Listed below are the elastic constant C33, elastic constant C13 and Young's modulus of 14 crystals of space group P-3m1 that contain selenium. The values were calculated with VASP at the PBE+D3(BJ) level.

| crystal | C33 (GPa) | C13 (GPa) | Young's modulus (GPa) |
|---|---|---|---|
| GaInTeSe | 40.6 | 12.20 | 39.61 |
| Mo2Se3S | 66.1 | 12.80 | 102.04 |
| ReTeSe | 65.9 | 37.16 | 56.35 |
| Hf2Se3S | 45.0 | 8.50 | 65.35 |
| SnSeS | 30.4 | 15.54 | 53.18 |
| HfSnSe4 | 38.8 | 11.25 | 55.06 |
| BiSe | 48.9 | 29.70 | 56.38 |
| ZrSnSe4 | 39.1 | 12.00 | 54.75 |
| Hf2TiSe6 | 50.3 | 10.94 | 67.30 |
| In2Se2S | 34.9 | 15.12 | 39.38 |
| ZrHf3Se8 | 47.2 | 9.15 | 65.53 |
| ZrHfSe4 | 48.1 | 9.34 | 65.56 |
| GeSeS | 33.1 | 15.19 | 52.46 |
| TiSnSe4 | 40.3 | 16.70 | 54.68 |

In most cases, the Young's modulus is higher where the elastic constant C33 is higher. One counterexample is found in GaInTeSe, whose elastic constant C33 is higher than that of HfSnSe4 (40.6 GPa against 38.8 GPa) while its Young's modulus is lower (39.61 GPa against 55.06 GPa). The series TiSnSe4 54.68 GPa, ZrSnSe4 54.75 GPa, HfSnSe4 55.06 GPa shows the Young's modulus growing at each step as one element is replaced by the next heavier member of its group.